Sheets that contain tungsten compared by electron affinity, band gap and ionisation energy

Collected here are 9 sheets that contain tungsten together with their electron affinity, band gap and ionisation energy, as calculated in Quantum ESPRESSO 7.5 with PBEsol.

```
crystal    electron affinity (eV)  band gap (eV)  ionisation energy (eV)
WSeC                        4.228           0.00                    4.28
NbReW2S8                    4.408           1.13                    5.54
W2MoTe6                     3.656           1.17                    4.83
NbReWMoS8                   4.434           1.19                    5.62
WO2                         4.914           1.43                    6.34
WMo3Se8                     3.757           1.54                    5.30
Cu2WS4                      4.072           1.62                    5.70
WMo2S6                      4.136           1.75                    5.89
WMo3S8                      4.110           1.79                    5.90
```

On the whole, the ionisation energy is higher where the band gap is larger, although the rule is not strict. Not every pair fits, however. Compared with NbReWMoS8, WMo3Se8 has the larger band gap, 1.54 eV against 1.19 eV, and still its ionisation energy of 5.30 eV is lower than the 5.62 eV of NbReWMoS8. Of the crystals in the table, WMo3S8 has the largest band gap, at 1.79 eV, while WSeC has the smallest, at 0.00 eV.